Table of formation energy, density and volume per atom for crystals that contain germanium

The table below gives the formation energy, density and volume per atom of 19 crystals that contain germanium, as calculated with PBE in GPAW. Unlike the other columns, the mean atomic mass requires no calculation, being fixed by the formula.

\begin{tabular}{lrrrrr}
\hline
crystal & structure & formation energy (eV/atom) & density (g/cm³) & volume per atom (Å³) & mean atomic mass (u) \\
\hline
ZrHfGe2 & Pmmn & -0.541 & 9.0 & 19.177 & 104 \\
CoNiSiGe & P2\_1/m & -0.382 & 7.1 & 12.761 & 55 \\
MnCo2Ge & Heusler & -0.237 & 8.6 & 11.832 & 61 \\
TiTaSiGe & Pmm2 & -0.325 & 8.5 & 16.104 & 82 \\
MgZnGeO3 & P3m1 & -1.524 & 4.3 & 13.613 & 35 \\
TiCr2Ge6 & C222 & -0.077 & 7.3 & 14.872 & 65 \\
HfGe2SnO8 & I-4m2 & -2.003 & 6.6 & 11.998 & 48 \\
MnFeNi2Ge2 & P-6m2 & -0.187 & 8.3 & 12.461 & 62 \\
VSiGe & F222 & -0.260 & 6.1 & 13.871 & 51 \\
Ta3V3GaGe & R3 & -0.156 & 11.1 & 15.655 & 105 \\
Ge3Sn5C2 & Cm & 0.538 & 5.9 & 23.662 & 84 \\
Pt2SiGe & P2\_1/m & -0.559 & 12.6 & 16.172 & 123 \\
SiGe & Amm2 & 0.027 & 3.8 & 22.093 & 50 \\
SrGe2 & I4/mmm & -0.179 & 4.3 & 29.741 & 78 \\
GeO2 & Pna2\_1 & -1.570 & 3.6 & 16.287 & 35 \\
Ti3AlGe & Pm-3m & 0.257 & 4.0 & 20.416 & 49 \\
HfSi5Ge2C4 & Pmm2 & 0.164 & 4.9 & 14.560 & 43 \\
Si7Ge3 & Imm2 & 0.021 & 3.2 & 21.438 & 41 \\
GeO2 & C2/c & -1.532 & 3.5 & 16.614 & 35 \\
\hline
\end{tabular}

Taken as a whole, the table shows a higher mean atomic mass for crystals whose density is higher. An exception is found in MnCo2Ge and Ge3Sn5C2. The density of MnCo2Ge is higher (8.6 g/cm³ against 5.9 g/cm³), but its mean atomic mass, at 61 u, is lower than that of Ge3Sn5C2, at 84 u. The lower density of Ge3Sn5C2 compared with MnCo2Ge follows from its volume per atom. At 23.662 Å³ against 11.832 Å³, this outweighs the heavier atoms of Ge3Sn5C2.